**Table of density of states near the Fermi level and mean nearest-neighbour distance for crystals of space group P4/nmm**

The table below gives the density of states near the Fermi level and mean nearest-neighbour distance of 13 crystals of space group P4/nmm, calculated with PBE in GPAW 26.7.0. Unlike the other values, the mean atomic mass is fixed by the formula and was not calculated.

| crystal | mean atomic mass (u) | DOS within 0.2 eV of the Fermi level (states/eV per atom) | mean nearest-neighbour distance (Å) |
|---|---|---|---|
| CuGeO2 | 42.0 | 0.30 | 2.04 |
| ZrAl2Cu | 52.2 | 0.43 | 2.74 |
| TiCu | 55.7 | 0.62 | 2.61 |
| Mn2As | 61.6 | 0.52 | 2.44 |
| SrCoAgAs2 | 80.9 | 0.49 | 2.63 |
| Cu2Sb | 83.0 | 0.31 | 2.62 |
| Zn2Sb | 84.2 | 0.44 | 2.82 |
| SrPd2As2 | 90.1 | 0.53 | 2.72 |
| ZrCuSn2 | 98.0 | 0.50 | 2.83 |
| YAgSb2 | 110.1 | 0.29 | 3.01 |
| GaAuTe2 | 130.5 | 0.42 | 2.89 |
| ZrCuPb2 | 142.3 | 0.54 | 2.91 |
| Au2Sb | 171.9 | 0.44 | 2.86 |

The mean nearest-neighbour distance ranges from 2.04 Å for CuGeO2 to 3.01 Å for YAgSb2. Crystals with a larger mean nearest-neighbour distance tend to have a higher mean atomic mass as well.

Compare ZrAl2Cu with Cu2Sb: the mean nearest-neighbour distance is 2.74 Å for ZrAl2Cu and 2.62 Å for Cu2Sb, so larger for ZrAl2Cu, whereas the mean atomic mass of ZrAl2Cu, 52.2 u, is lower than that of Cu2Sb, 83.0 u. A nearly identical mean nearest-neighbour distance need not mean a similar mean atomic mass, as ZrCuSn2 (2.83 Å, 98.0 u) and Au2Sb (2.86 Å, 171.9 u) show.